# Worked example: mean nearest-neighbour distance and longitudinal speed of sound of crystals that contain cadmium

Here we look at 19 crystals that contain cadmium. Their mean nearest-neighbour distance and longitudinal speed of sound were calculated with PET-OMAD-S, using UPET 0.3.1, and are collected in the table.

```
crystal               mean nearest-neighbour distance (Å)  longitudinal speed of sound (km/s)
In2Cd (antifluorite)                                 2.96                               2.524
HgCdTe2 (P3m1)                                       2.82                               2.837
CdHgAs4 (F222)                                       2.53                               3.023
Cd3Pb9Te6SeS5 (Cm)                                   2.97                               3.099
Cd3HgTe3S (Pm)                                       2.67                               3.129
Zn2Cd3HgTe6 (Cm)                                     2.71                               3.193
Cd8Te6SeS (Cm)                                       2.69                               3.258
Zn2CdHg5Se4S4 (Amm2)                                 2.47                               3.385
Cd4TeSe3 (Cm)                                        2.66                               3.410
Ga3CdPt2 (Pn-3m)                                     2.62                               3.578
Zn3Cd2Te3Se2 (R3m)                                   2.61                               3.604
Cd4Se3S (P-43m)                                      2.57                               3.645
MgCd3Te2S2 (P3m1)                                    2.59                               3.695
Cd3Pd2 (P-3m1)                                       2.72                               3.743
Cd2SeS (R3m)                                         2.55                               3.776
Zn2CdSe3 (I-4m2)                                     2.48                               3.994
ZnCd5SeS5 (P3m1)                                     2.50                               4.123
Mg3Cd2Se2S3 (R3m)                                    2.48                               4.443
Ca4ZnCdN4 (Cmmm)                                     2.11                               5.795
```

On the whole, the longitudinal speed of sound decreases as the mean nearest-neighbour distance increases. Check Cd3Pd2 and CdHgAs4 for yourself. Cd3Pd2 has the larger mean nearest-neighbour distance (2.72 Å, against 2.53 Å for CdHgAs4), yet its longitudinal speed of sound (3.743 km/s) is higher than that of CdHgAs4 (3.023 km/s). Of the crystals in the table, 5 contain mercury. Their mean longitudinal speed of sound is 3.113 km/s, compared with 3.763 km/s for all the others.